**Calculated estimated Vickers hardness and longitudinal speed of sound of crystals that contain antimony**

The values in the table are the estimated Vickers hardness and longitudinal speed of sound of 15 crystals that contain antimony, each calculated with PET-OMat-S in UPET.

| crystal | structure | estimated Vickers hardness (GPa) | longitudinal speed of sound (km/s) |
|---|---|---|---|
| B5SbAs3P | R3m | 16.6 | 7.373 |
| Al5SbAs3P | R3m | 5.6 | 5.695 |
| Al3SbAsP | Cm | 5.6 | 5.719 |
| Al3GaSbAs2P | Cm | 5.5 | 5.379 |
| Al4Sb3As | P-43m | 4.6 | 4.804 |
| Al3Sb2As | P3m1 | 4.6 | 4.853 |
| Al2InSbAs2 | Imm2 | 4.3 | 4.559 |
| AlIn2SbAs2 | Imm2 | 4.0 | 4.117 |
| In8SbAs2P5 | R3m | 3.8 | 4.150 |
| Al2GaInSb4 | I-42m | 3.8 | 4.069 |
| Ga2In2SbAs3 | R3m | 3.6 | 3.866 |
| GaIn2Sb2As | I-4m2 | 3.3 | 3.655 |
| GaIn4Sb3As2 | R3m | 3.0 | 3.569 |
| AlGaIn4Sb6 | Pm | 2.9 | 3.493 |
| GaIn3Sb4 | P-43m | 2.8 | 3.382 |

Where the longitudinal speed of sound was higher, the estimated Vickers hardness was usually higher too. One exception was In8SbAs2P5 compared with AlIn2SbAs2. Its longitudinal speed of sound was higher, at 4.150 km/s versus 4.117 km/s, but its estimated Vickers hardness, at 3.8 GPa, was lower than the 4.0 GPa of AlIn2SbAs2.

The calculations left open whether all of these crystals could be made. A few existed only as predictions on paper.